## Films with (100) faces: calculated surface energy and mean nearest-neighbour distance

The table lists the surface energy and mean nearest-neighbour distance of 15 films with (100) faces, calculated with rigid-ion Morse in LAMMPS.

```
crystal	crystal structure	film	surface energy (J/m²)	mean nearest-neighbour distance (Å)
MgZnO2(100)	Cmmm	11.8 Å	2.897	1.915
ZrGeO4(100)	Cmmm	13.1 Å	2.288	1.911
SnO2(100)	rutile	7.1 Å	2.193	1.990
GeO2(100)	rutile	17.7 Å	2.099	1.857
Mg5ZnO6(100)	C2/m	4.5 Å	2.043	2.064
GeSnO4(100)	Pmn2_1	6.2 Å	2.003	1.797
ZrSiO4(100)	I4_1/amd	9.9 Å	1.860	1.685
TiGeO4(100)	Cmmm	12.8 Å	1.841	1.855
ZrTiO4(100)	I-4m2	9.7 Å	1.792	1.941
Sr2ZrSnO6(100)	P4/mbm	11.6 Å	1.762	2.133
TiSiO4(100)	Cmmm	6.3 Å	1.756	1.743
ZnGeO3(100)	Pnma	10.1 Å	1.682	1.864
SnSiO4(100)	Pmn2_1	6.0 Å	1.411	1.725
CaLi2GeO4(100)	I-42m	7.7 Å	1.181	1.849
Mg3ZnO4(100)	I4/mmm	8.5 Å	1.083	2.095
```

Within this set, knowing the mean nearest-neighbour distance of a crystal says little about its surface energy. Although the mean nearest-neighbour distance of GeO2(100) (1.857 Å) is close to that of CaLi2GeO4(100) (1.849 Å), their surface energy differs clearly: 2.099 J/m² against 1.181 J/m². The largest mean nearest-neighbour distance belongs to Sr2ZrSnO6(100) (2.133 Å). The smallest belongs to ZrSiO4(100) (1.685 Å).